# Elastic constant C13 and longitudinal speed of sound for a set of crystals that contain selenium

The following table contains calculated values of the elastic constant C13 and longitudinal speed of sound for 15 crystals that contain selenium. The calculations were carried out in VASP with PBEsol.

```
crystal	C13 (GPa)	longitudinal speed of sound (km/s)
Hg2SeS (P6_3mc)	40	3.09
KCu2Se2 (I4/mmm)	32	3.39
ZnIn2Se4 (P-42m)	31	3.47
GeSn3Se4 (R3m)	38	3.65
ZnAlInSe4 (I-4)	28	3.68
Sn4PbSe5 (I4/mmm)	11	3.81
Zn3HgSe4 (P3m1)	39	3.82
Mg2InAgSe4 (I-42m)	44	3.89
Ge3Te2Se (I4/mmm)	1	4.36
Mg3Zn2Se5 (I4/mmm)	41	5.03
Mg3ZnSe4 (R-3m)	40	5.10
CaSeO4 (I4_1/a)	53	5.83
Be3CdSeS3 (R3m)	43	5.89
Zn2Be2SeS3 (P3m1)	44	6.01
SeO3 (R-3c)	89	7.31
```

For most entries, a higher longitudinal speed of sound is accompanied by a higher elastic constant C13. This does not hold for Ge3Te2Se and Hg2SeS. The longitudinal speed of sound of Ge3Te2Se is higher (4.36 km/s against 3.09 km/s), but its elastic constant C13 is lower (1 GPa against 40 GPa). Taken together, the 3 crystals that contain indium give a mean longitudinal speed of sound of 3.68 km/s, the remaining ones a mean of 4.77 km/s.